Below are calculated distance to the site's neighbours and maximum gap near the Fermi level for 15 phosphorus-doped crystals. The calculations used PBEsol and ran in VASP 6.6.1.

```
crystal      crystal structure                                                               defect  mean distance to neighbours (Å)  max. gap near the Fermi level (eV)
Si2GeC                   I-42d                                            P-doped, cell of 32 atoms                            2.326                               0.214
RuSi                     P2_13                                            P-doped, cell of 32 atoms                            2.708                               0.245
Si7Sn                    I-42m                                            P-doped, cell of 32 atoms                            2.344                               0.249
AlGa4Sb5                    Cm                                            P-doped, cell of 30 atoms                            2.414                               0.302
ScAlCO                    R-3m                                            P-doped, cell of 32 atoms                            2.254                               0.304
Zn3CdTe2Se2                 Pm                                            P-doped, cell of 32 atoms                            2.347                               0.681
Ta2O5                     Cmmm                                            P-doped, cell of 28 atoms                            2.021                               0.705
Sb2Te2Se                     –                                     P-doped, sheet, cell of 35 atoms                            2.614                               0.759
BiSb3Te6                     –                                     P-doped, sheet, cell of 20 atoms                            2.676                               0.781
ScTaO4                    Cmmm     P-doped, −3% biaxial strain in the (100) plane, cell of 24 atoms                            2.184                               0.891
MgCdTe2                   P3m1  P-doped, +1.6% biaxial strain in the (0001) plane, cell of 36 atoms                            2.519                               1.085
Na2MgSe2                  Ibam                                            P-doped, cell of 30 atoms                            2.901                               1.430
Al2O3                      R3m                                            P-doped, cell of 35 atoms                            2.296                               1.436
ZnS                zinc blende                                            P-doped, cell of 32 atoms                            2.286                               1.928
MgTe                  wurtzite                                            P-doped, cell of 36 atoms                            2.487                               2.353
```

The distance to the site's neighbours and the maximum gap near the Fermi level vary here without a clear connection. Split the table in two. The 3 crystals that contain magnesium average 1.623 eV in maximum gap near the Fermi level, the rest 0.708 eV.